Here are 8 films that contain lead. The columns show electron affinity, mean nearest-neighbour distance and band gap. These are calculated values. The method is r2SCAN, and the program is VASP 6.6.1.

\begin{tabular}{lrrrrr}
\hline
crystal & crystal structure & film & electron affinity (eV) & mean nearest-neighbour distance (Å) & band gap (eV) \\
\hline
Pb4Te3S(100) & C2/m & 7.3 Å & 4.84 & 2.946 & 0.353 \\
Pb2TeS(11-20) & R-3m & 10.9 Å & 4.13 & 2.914 & 0.442 \\
Pb3TeSe2(110) & P2/m & 7.6 Å & 4.06 & 2.879 & 0.964 \\
Pb3Se2S(001) & Immm & 12.8 Å & 3.62 & 2.852 & 1.223 \\
Cd2Pb3Se5(010) & C2/m & 6.0 Å & 3.38 & 2.769 & 1.515 \\
CdPbTeSe(11-20) & R3m & 8.5 Å & 3.75 & 2.735 & 1.330 \\
SnPb4S5(010) & Immm & 11.6 Å & 2.93 & 2.675 & 1.480 \\
PbF2(010) & Pnma & 7.7 Å & 1.89 & 2.339 & 4.969 \\
\hline
\end{tabular}

- A larger electron affinity mostly goes with a larger mean nearest-neighbour distance. The link is not strict.
- CdPbTeSe(11-20) and Pb3Se2S(001) break this trend. CdPbTeSe(11-20) has the larger electron affinity of the two, 3.75 eV against 3.62 eV. Yet its mean nearest-neighbour distance is smaller: 2.735 Å against 2.852 Å.
- Pb4Te3S(100) has the largest mean nearest-neighbour distance in the table, at 2.946 Å. PbF2(010) has the smallest, at 2.339 Å.